# Computed maximum atomic spin moment and gap between filled and empty levels for titanium-doped crystals

The table collects the calculated maximum atomic spin moment and gap between filled and empty levels of 8 titanium-doped crystals, obtained with PBE as implemented in GPAW.

```
crystal   crystal structure                             defect  max. spin moment of an atom (μB)  gap between filled and empty levels (eV)
CrCl3                     –  Ti-doped, sheet, cell of 32 atoms                               2.8                                      0.27
Y2O3                   R-3c         Ti-doped, cell of 30 atoms                               0.7                                      0.24
La2O3                  Ia-3         Ti-doped, cell of 40 atoms                               0.7                                      0.24
NaMnO2                 C2/m         Ti-doped, cell of 32 atoms                               3.6                                      0.10
LiIO3                  P6_3         Ti-doped, cell of 30 atoms                               0.2                                      0.08
Mn4Al11                 P-1         Ti-doped, cell of 30 atoms                               1.6                                      0.00
LuScB2O6                R-3         Ti-doped, cell of 40 atoms                               0.8                                      0.00
BN                 wurtzite         Ti-doped, cell of 48 atoms                               0.7                                      0.00
```

A clear correlation between maximum atomic spin moment and gap between filled and empty levels is not found in the present data. The largest maximum atomic spin moment in the table is found for Ti-doped NaMnO2 (3.6 μB), and the smallest maximum atomic spin moment for Ti-doped LiIO3 (0.2 μB).